Table of formation energy, band gap and mean nearest-neighbour distance for crystals that contain gallium

For 12 crystals that contain gallium I computed the formation energy, band gap and mean nearest-neighbour distance with PBEsol. The calculations were carried out in VASP 6.6.1, and the table summarizes the results.

```
crystal	structure	formation energy (eV/atom)	band gap (eV)	mean nearest-neighbour distance (Å)
Y3AlGa4N8	C222	-0.84	1.8	2.05
GaPt6SiGe	P-6	-0.51	0.0	2.48
ScNbGa2	Pmmm	-0.45	0.0	2.81
Zr6Ga2Ni	P-62m	-0.44	0.0	2.75
AlGaAsP	Fmm2	-0.42	1.1	2.39
Ga2AsP	Ima2	-0.35	1.0	2.38
AlGa3In2AsP5	Cm	-0.33	1.0	2.40
Al2Ga2SbP3	P3m1	-0.31	0.0	2.40
GaIn2As2P	Immm	-0.02	0.0	2.67
GaCdCu	Pmmm	0.02	0.0	2.56
AlGa5Bi6	P3m1	0.08	0.0	2.74
GaIn5As3N3	P3m1	0.22	0.0	2.49
```

On the whole, the band gap falls as the mean nearest-neighbour distance rises: where the mean nearest-neighbour distance is larger, the band gap is mostly smaller. An exception is AlGaAsP: its mean nearest-neighbour distance of 2.39 Å is larger than that of Ga2AsP (2.38 Å), but its band gap is larger, 1.1 eV compared with 1.0 eV. Of the crystals in the table, ScNbGa2 has the largest mean nearest-neighbour distance, 2.81 Å, and Y3AlGa4N8 has the smallest, 2.05 Å. With mean nearest-neighbour distances of 2.39 Å and 2.40 Å, AlGaAsP and Al2Ga2SbP3 are almost alike in this respect. Their band gaps, however, are distinctly different: 1.1 eV and 0.0 eV. Measured band gaps are usually larger than those calculated with PBEsol. These calculations leave open whether each crystal can be made. Some of the structures exist only on paper.